For 9 crystals of space group P-42m that contain nitrogen, the Debye temperature and elastic constant C44 were calculated with PET-OMat-S using UPET, and the results are collected in the following table.

```
crystal    elastic Debye temperature (K)  C44 (GPa)
AlGa2BN4                           820.1        180
Al2GaInN4                          631.4        131
ScAl2GaN4                          652.0        103
ScAlGa2N4                          590.9        100
ScAl2InN4                          584.9         91
YAl2GaN4                           521.9         67
YAl2InN4                           488.9         64
Y2ScGaN4                           406.7         48
ScGaB2N4                           537.3         14
```

A higher Debye temperature usually goes together with a higher elastic constant C44 in this table. Not every pair follows this rule. With 537.3 K against 488.9 K, ScGaB2N4 has a higher Debye temperature than YAl2InN4, but its elastic constant C44 is lower: 14 GPa compared with 64 GPa. In this set, AlGa2BN4 stands at the top in elastic constant C44, with 180 GPa, and ScGaB2N4 at the bottom, with 14 GPa.

It should be kept in mind that such calculations do not establish whether each of these crystals can be synthesized. Some are known only as theoretical structures.